**Crystals of space group R32 that contain oxygen: longitudinal speed of sound, lattice parameter c and elastic constant C33**

Below you'll find 8 crystals of space group R32 that contain oxygen with their longitudinal speed of sound, lattice parameter c and elastic constant C33. These are calculated values. The method was SevenNet-l3i5+D3(BJ), run in SevenNet 0.13.0.

| crystal | longitudinal speed of sound (km/s) | c (Å) | C33 (GPa) |
|---|---|---|---|
| ScAlO3 | 9.3 | 13.591 | 300.38 |
| AlGaO3 | 8.4 | 13.261 | 387.00 |
| AlInO3 | 7.3 | 13.634 | 282.65 |
| Mg2SiCO6 | 6.7 | 14.854 | 126.05 |
| YGaO3 | 6.6 | 14.305 | 203.30 |
| YInO3 | 6.1 | 15.003 | 174.89 |
| CdSnO3 | 5.4 | 14.567 | 193.53 |
| Sr2SiCO6 | 5.1 | 17.795 | 56.73 |

Elastic constant C33 and lattice parameter c mostly move in opposite directions. Where the elastic constant C33 is higher, the lattice parameter c is usually smaller. YInO3 is one case that doesn't fit. Its elastic constant C33 of 174.89 GPa is higher than the 126.05 GPa of Mg2SiCO6. Its lattice parameter c of 15.003 Å is larger than the 14.854 Å of Mg2SiCO6. The mean elastic constant C33 is 323.34 GPa for the 3 crystals that contain aluminium. It is 150.90 GPa for all others.